The density, band gap and effective electron mass of crystals of three elements

Below are 11 crystals of three elements with their density, band gap and effective electron mass. Every value comes from a PBE calculation in the unnamed plane-wave code.

```
crystal       structure  density (g/cm³)  band gap (eV)  electron mass (mₑ)
Hf3SnO8            Immm             8.45            2.6                0.49
VCoSi      half-Heusler             5.76            0.6                0.36
Te6Br2O11          Cmcm             5.33            2.5                0.86
CuBiBr4            Cmmm             5.09            0.7                0.35
MoTeO6             I4/m             4.94            0.6                0.32
SrBeO2             Cmcm             4.68            3.6                0.54
NbAsO4             Pnna             4.60            2.5                1.08
Sc3InN4           P-6m2             4.55            1.2                0.25
GaCuS2            I-42d             4.27            0.6                0.12
SrMnF4           I4/mcm             3.97            1.9                1.13
HgSO4             F-43m             3.20            1.5                0.44
```

As a rule, though not without exceptions, a larger effective electron mass goes with a larger band gap in this table. VCoSi and Sc3InN4 go against the tendency. With 0.36 mₑ against 0.25 mₑ, the effective electron mass of VCoSi is larger, while its band gap, 0.6 eV, is smaller than that of Sc3InN4, 1.2 eV. The effective electron mass ranges from 0.12 mₑ for GaCuS2 to 1.13 mₑ for SrMnF4.